# Results for crystals of three elements: elastic constant C33, elastic constant C11, elastic constant C12 and electronic permittivity

We calculated the elastic constant C33, elastic constant C11, elastic constant C12 and electronic permittivity of 17 crystals of three elements. The calculations used PBE+D3(BJ) and were run in Quantum ESPRESSO 7.5.

| crystal | structure | C33 (GPa) | C11 (GPa) | C12 (GPa) | electronic relative permittivity |
|---|---|---|---|---|---|
| CdHgI4 | P-4m2 | 16 | 30.3 | 4.7 | 5.4 |
| SnPbCl6 | R3 | 17 | 23.1 | 14.0 | 3.6 |
| SnPbBr6 | R3 | 17 | 21.6 | 11.3 | 4.6 |
| Pb2I3Br | P3m1 | 18 | 25.4 | 10.9 | 5.8 |
| Ca2BrCl3 | P3m1 | 19 | 46.5 | 12.0 | 2.9 |
| CdSnBr6 | R3 | 19 | 30.7 | 13.1 | 4.4 |
| MgB2F8 | P-3m1 | 19 | 85.5 | 25.9 | 1.8 |
| Cd2I3Cl | R-3m | 19 | 42.8 | 15.8 | 4.8 |
| CdGeBr6 | R3 | 20 | 34.5 | 15.2 | 4.8 |
| Mg2BrCl3 | P3m1 | 23 | 70.7 | 18.8 | 3.0 |
| Zn2BrCl3 | P3m1 | 25 | 71.9 | 31.1 | 3.8 |
| GeSiC2 | P-6m2 | 33 | 478.8 | 159.2 | 9.1 |
| Al2SeS | R3m | 36 | 102.8 | 26.7 | 6.4 |
| BiTeF | P6_3mc | 39 | 71.7 | 28.0 | 9.7 |
| CdH2O2 | P-3m1 | 55 | 110.4 | 53.5 | 3.5 |
| LaTeCl | P6_3mc | 65 | 61.2 | 31.9 | 6.4 |
| Na2MgF4 | I4/mmm | 112 | 119.5 | 20.9 | 1.9 |

No clear link between the electronic permittivity and the elastic constant C12 appears in these results. The highest electronic permittivity belongs to BiTeF, at 9.7. The lowest belongs to MgB2F8, at 1.8.